**Results for crystals that contain zinc: volume per atom and minimum direct gap**

Calculations with PBEsol in Quantum ESPRESSO 7.5 give the volume per atom and minimum direct gap of 18 crystals that contain zinc. The table collects the results. The column for mean atomic mass is taken from the formula alone, not from the calculations.

| crystal | mean atomic mass (u) | volume per atom (Å³) | minimum direct gap (eV) |
|---|---|---|---|
| MgSc4ZnO8 (F-43m) | 28.4 | 11.8 | 3.607 |
| La2HfZnO6 (Fm-3m) | 61.8 | 12.9 | 2.378 |
| Sr2ZnMoO6 (Fm-3m) | 43.3 | 12.3 | 2.342 |
| ZnCdMo2O8 (P2) | 41.5 | 11.6 | 2.289 |
| Zn3Be2Se4S (I-4m2) | 56.2 | 19.4 | 1.889 |
| HfZnN2 (I4_1/amd) | 68.0 | 11.2 | 1.787 |
| MgZn3O4 (Pm) | 35.6 | 11.8 | 1.251 |
| ZnCr2O4 (I4_1/amd) | 33.3 | 10.1 | 1.176 |
| ZnGa2Te4 (I-4) | 102.2 | 29.4 | 1.107 |
| Li2ZnCdP2 (R3m) | 42.3 | 16.8 | 0.965 |
| ZnGa2Se4 (Ama2) | 74.4 | 23.5 | 0.774 |
| Zn2PI (P3m1) | 72.2 | 24.9 | 0.736 |
| CsZnSb (P-6m2) | 106.7 | 34.8 | 0.567 |
| ZnCu2O4 (I4_1/amd) | 36.6 | 10.8 | 0.563 |
| ZnCd2Se3 (P3m1) | 87.9 | 26.2 | 0.541 |
| Zn3Cd3SnSe7 (R3m) | 86.1 | 26.4 | 0.524 |
| Zn3Hg2SeS4 (Imm2) | 80.5 | 22.1 | 0.427 |
| Zn2Cd2TeSe3 (Cm) | 90.0 | 26.5 | 0.291 |

Of all entries, CsZnSb has the largest volume per atom (34.8 Å³). At the other end stands ZnCr2O4, with 10.1 Å³. The mean atomic mass and the volume per atom tend to rise together. Where the mean atomic mass is higher, the volume per atom is mostly larger too. HfZnN2 is an exception. Its mean atomic mass is higher than that of Li2ZnCdP2 (68.0 u against 42.3 u). Yet its volume per atom, 11.2 Å³, is smaller than that of Li2ZnCdP2, 16.8 Å³.